The table lists the density of states near the Fermi level and change in volume per atom of 10 molybdenum-doped crystals, calculated with r2SCAN in the unnamed code.

| crystal | crystal structure | defect | DOS within 0.4 eV of the Fermi level (states/eV per atom) | change in volume (%) |
|---|---|---|---|---|
| AlNi | CsCl type | Mo-doped, cell of 32 atoms | 0.47 | 2.2 |
| Cu | fcc | Mo-doped, cell of 27 atoms | 0.39 | 2.2 |
| WSi2 | I4/mmm | Mo-doped, cell of 27 atoms | 0.26 | 2.0 |
| FeCo | CsCl type | Mo-doped, cell of 32 atoms | 0.48 | 1.2 |
| Ir | fcc | Mo-doped, cell of 27 atoms | 0.78 | 0.2 |
| Au | fcc | Mo-doped, cell of 27 atoms | 0.29 | 0.2 |
| Pt | fcc | Mo-doped, cell of 27 atoms | 1.30 | -0.1 |
| Ti3PtSi4 | Pm | Mo-doped, cell of 32 atoms | 0.55 | -0.4 |
| NbN | WC type | Mo-doped, cell of 36 atoms | 0.09 | -0.5 |
| ZrHfN2 | P-6m2 | Mo-doped, cell of 36 atoms | 0.26 | -1.0 |

Within this set, knowing the density of states near the Fermi level of a crystal says little about its change in volume per atom.